A computational survey of formation energy and volume per atom in crystals that contain niobium

For 15 crystals that contain niobium, the formation energy and volume per atom were determined by calculation. The method was PBEsol and the code was GPAW.

```
crystal    structure  formation energy (eV/atom)  volume per atom (Å³)
Nb2Hg       P6_3/mmc                      0.1702                 18.20
Nb3In          Pm-3n                     -0.0233                 18.13
Nb3Ge          Pm-3n                     -0.3455                 16.58
NbRu            Cmmm                     -0.0597                 15.41
NbGe2B           R3m                      0.0998                 15.02
TiNbSi2      Heusler                     -0.3100                 14.97
NbAl2Ru3      P4/mmm                     -0.5801                 14.04
Nb2MoSi6        C222                     -0.6222                 14.02
Ta3NbC2         C2/m                     -0.6346                 13.67
Sr2ScNbO6     P4/mmm                     -3.1572                 13.13
TaNbCo4        F-43m                     -0.2313                 12.27
NbFeCoSi       F-43m                     -0.4526                 12.26
Nb2Cr2CN        P4mm                     -0.6533                 11.08
ZrHfNb2N4       P3m1                     -1.5915                 10.95
NbVO4           Cmmm                     -2.5377                 10.81
```

The volume per atom is largest for Nb2Hg, at 18.20 Å³, and smallest for NbVO4, at 10.81 Å³. On the whole, the data show a positive tendency, with a higher formation energy mostly found alongside a larger volume per atom. Comparing NbAl2Ru3 with TaNbCo4 illustrates a departure from the trend. With a volume per atom of 14.04 Å³ against 12.27 Å³, NbAl2Ru3 might be expected to follow the pattern, yet its formation energy of -0.5801 eV/atom is lower than the -0.2313 eV/atom found for TaNbCo4.